## Crystals of three elements compared by band gaps

Values: band gaps of 9 crystals of three elements, obtained from LDA calculations run in Quantum ESPRESSO. Each structure was first relaxed with r2SCAN. The mean atomic mass follows directly from the formula.

```
crystal,band gap (eV),mean atomic mass (u)
TiSiO4 (P-3m1),3.232,23
Ti2NbN3 (Pmmm),0.000,38
AlInP2 (P-4m2),1.483,51
ZnCdO2 (R3m),0.000,52
CoAsS (P2_13),0.868,55
La3YO6 (Pm),3.720,60
Fe6NiPt (P-6m2),0.000,74
TaNbC2 (P4/mmm),0.000,74
CsBiTe2 (R-3m),0.917,149
```

Sorting by band gap gives no clear order in mean atomic mass. Averaged over the 3 crystals that contain oxygen, the band gap is 2.317 eV, against 0.545 eV for the remainder.

Calculated with LDA, band gaps usually come out smaller than measured.